Calculations with PBEsol in FLEUR were carried out for 6 crystals that contain tin. The table gives the resulting effective electron mass and minimum direct gap. The atomic positions and cell parameters were fixed at the result of a preceding relaxation with rev-vdW-DF2.

| crystal | structure | electron mass (mₑ) | minimum direct gap (eV) |
|---|---|---|---|
| BaSnO2 | P4mm | 0.4 | 1.185 |
| Sn2PF | Pmn2_1 | 0.2 | 0.891 |
| SnPbCl4 | C2/m | 0.8 | 2.654 |
| SrSnO2 | P4mm | 0.4 | 1.280 |
| HfSnSeS3 | P3m1 | 0.4 | 1.364 |
| BaSnCl4 | R-3m | 0.8 | 3.757 |

There is a general tendency for the minimum direct gap to be larger in crystals with a larger effective electron mass. The minimum direct gap ranges from 0.891 eV for Sn2PF to 3.757 eV for BaSnCl4.